# Comparison of distance to the site's neighbours, density of states near the Fermi level, substitution energy and change in volume per atom across phosphorus-doped crystals

This page collects the distance to the site's neighbours, density of states near the Fermi level, substitution energy and change in volume per atom of 13 phosphorus-doped crystals, as calculated with PBEsol in the unnamed plane-wave code.

```
crystal    crystal structure                     defect  mean distance to neighbours (Å)  DOS within 0.4 eV of the Fermi level (states/eV per atom)  substitution energy (eV)  change in volume (%)
IrO2                P4_2/mnm  P-doped, cell of 24 atoms                           1.7713                                                      0.384                     -1.88                  -3.3
YB4                   P4/mbm  P-doped, cell of 40 atoms                           1.8864                                                      0.129                      3.37                   2.5
Zr2TaSiC4               P3m1  P-doped, cell of 32 atoms                           1.9304                                                      0.360                      1.27                  -0.2
RuO2                P4_2/mnm  P-doped, cell of 24 atoms                           2.1422                                                      0.638                      3.43                   4.3
La2CuO4               I4/mmm  P-doped, cell of 35 atoms                           2.2085                                                      0.094                      6.28                   3.6
MoN                 P6_3/mmc  P-doped, cell of 32 atoms                           2.2962                                                      0.426                      1.95                   3.0
Ta2W2CN3                P3m1  P-doped, cell of 32 atoms                           2.3112                                                      0.228                      1.57                   2.8
Cu3SbSe4               I-42m  P-doped, cell of 32 atoms                           2.3513                                                      0.347                      0.37                  -2.4
BaZnPdSb2             P4/nmm  P-doped, cell of 30 atoms                           2.4891                                                      0.295                      0.22                  -1.7
Y4HfN5                  I4/m  P-doped, cell of 30 atoms                           2.5495                                                      0.142                      2.30                   3.5
BaBiO3                   R-3  P-doped, cell of 30 atoms                           2.5731                                                      0.185                      4.73                   3.4
ZrTe                 WC type  P-doped, cell of 36 atoms                           2.7378                                                      0.338                     -0.45                  -1.1
RbCd4As3                R-3m  P-doped, cell of 32 atoms                           2.8590                                                      0.084                      0.15                  -0.6
```

P-doped La2CuO4 has the highest substitution energy in the table, at 6.28 eV, while P-doped IrO2 has the lowest substitution energy, at -1.88 eV. Crystals with a larger change in volume per atom mostly show a higher substitution energy as well, with some exceptions. Comparing P-doped MoN and P-doped YB4 shows an exception. The change in volume per atom is larger for P-doped MoN (3.0 %) than for P-doped YB4 (2.5 %). The substitution energy, however, is lower for P-doped MoN (1.95 eV) than for P-doped YB4 (3.37 eV).